We start from a table of 12 crystals that contain aluminium. For each one it gives the elastic constant C12, elastic constant C13 and minimum optical phonon frequency, as calculated with PBEsol in Quantum ESPRESSO.

```
crystal    structure  C12 (GPa)  C13 (GPa)  min. optical phonon at Γ (cm⁻¹)
Al4SbAs2P        R3m       43.3       36.9                               48
YAlN2         P4/mmm       76.7      101.7                             −309
Al2RhIr       P4/mmm      174.1      180.8                              124
Al2CdTe4         I-4       18.8       25.2                               51
BaAl2Te4        I422       16.6       16.2                               25
YAlN2          P-4m2       68.6      130.7                              237
Al2InAsP2      I-4m2       32.8       57.7                               78
Ti2AlRu       P4/mmm      131.2      142.9                              173
GaAlP2         P-4m2       33.9       63.7                              117
ScAl5N6           R3      149.0      122.5                              181
ZnAlPS           R3m       54.2       45.9                               85
Al3NiIrRu       P4mm      147.0      137.2                              108
```

The highest minimum optical phonon frequency in the table is that of YAlN2 (P-4m2), at 237 cm⁻¹. At the other end stands YAlN2 (P4/mmm), with −309 cm⁻¹. Crystals with a higher minimum optical phonon frequency mostly have a higher elastic constant C13 as well. A case that runs against it is Al2CdTe4, whose minimum optical phonon frequency of 51 cm⁻¹ exceeds the −309 cm⁻¹ of YAlN2 (P4/mmm), while its elastic constant C13 of 25.2 GPa is lower than the value for YAlN2 (P4/mmm), 101.7 GPa.

Look at the phonon frequencies listed in the table. Any value printed with a minus sign is really an imaginary frequency, and its presence means the structure is not stable in the form given.